### Computed density, formation energy, band gap and Young's modulus of selected crystals that contain sodium

Listed below are the calculated density, formation energy, band gap and Young's modulus of 8 crystals that contain sodium. The calculations were done with PBE in the unnamed plane-wave code.

```json
[
  {"crystal": "NaLaZr2O6 (Cmmm)", "density (g/cm³)": 5.277, "formation energy (eV/atom)": -3.1316, "band gap (eV)": 2.673, "Young's modulus (GPa)": 217.1},
  {"crystal": "NaLi2Cu3Cl6 (P31m)", "density (g/cm³)": 2.827, "formation energy (eV/atom)": -1.1204, "band gap (eV)": 1.267, "Young's modulus (GPa)": 22.9},
  {"crystal": "Na4MgTe2Cl2 (I4/mmm)", "density (g/cm³)": 3.091, "formation energy (eV/atom)": -1.1890, "band gap (eV)": 0.727, "Young's modulus (GPa)": 33.4},
  {"crystal": "Cs2NaMoF6 (Fm-3m)", "density (g/cm³)": 4.545, "formation energy (eV/atom)": -2.6372, "band gap (eV)": 2.128, "Young's modulus (GPa)": 42.8},
  {"crystal": "NaLi2TlTe3 (P4/mmm)", "density (g/cm³)": 4.509, "formation energy (eV/atom)": -0.4978, "band gap (eV)": 0.000, "Young's modulus (GPa)": 22.3},
  {"crystal": "Na2SiO3 (Cmc2_1)", "density (g/cm³)": 2.542, "formation energy (eV/atom)": -2.3407, "band gap (eV)": 3.873, "Young's modulus (GPa)": 88.1},
  {"crystal": "KNaH2S2 (Pm)", "density (g/cm³)": 1.633, "formation energy (eV/atom)": -0.7121, "band gap (eV)": 2.867, "Young's modulus (GPa)": 13.7},
  {"crystal": "NaCuAg2I4 (P-42m)", "density (g/cm³)": 4.670, "formation energy (eV/atom)": -0.5633, "band gap (eV)": 1.397, "Young's modulus (GPa)": 14.9}
]
```

Looking down the table, one sees that the Young's modulus mostly runs opposite to the formation energy: crystals with a higher formation energy usually have a lower Young's modulus. A comparison of NaLi2TlTe3 with KNaH2S2 runs against this tendency: NaLi2TlTe3 has a higher formation energy (-0.4978 eV/atom against -0.7121 eV/atom), and yet its Young's modulus, 22.3 GPa, is higher than the 13.7 GPa of KNaH2S2. At the two ends of the range in Young's modulus are NaLaZr2O6, with 217.1 GPa, and KNaH2S2, with 13.7 GPa. The densities here are likely slightly too low, because PBE usually gives volumes slightly larger than measured.